**Results for crystals of three elements: mean nearest-neighbour distance and density**

For 12 crystals of three elements, the mean nearest-neighbour distance and density come from calculations with MACE-MPA-0 in MACE. The table collects them.

| crystal | structure | mean nearest-neighbour distance (Å) | density (g/cm³) |
|---|---|---|---|
| Pb5Te4S | I4/mmm | 3.15 | 7.74 |
| BaZrSe3 | P6_3/mmc | 2.89 | 5.23 |
| SnPb3O | Pm-3m | 2.75 | 9.63 |
| BaAl2Si2 | Pnma | 2.69 | 3.50 |
| GaAlSb2 | P3m1 | 2.69 | 4.73 |
| Mg4Ta2S9 | P-3c1 | 2.45 | 4.07 |
| NaZnN | half-Heusler | 2.32 | 4.40 |
| ScBiO3 | cubic perovskite | 2.21 | 7.35 |
| TaBrO2 | P4/mmm | 2.12 | 6.04 |
| MgZn2O3 | P31m | 2.00 | 4.57 |
| AlGa7N8 | P3m1 | 1.95 | 5.63 |
| TiVO3 | R3c | 1.94 | 4.48 |

The data give no clear trend between the density and the mean nearest-neighbour distance. The highest density belongs to SnPb3O, at 9.63 g/cm³. The lowest belongs to BaAl2Si2, at 3.50 g/cm³.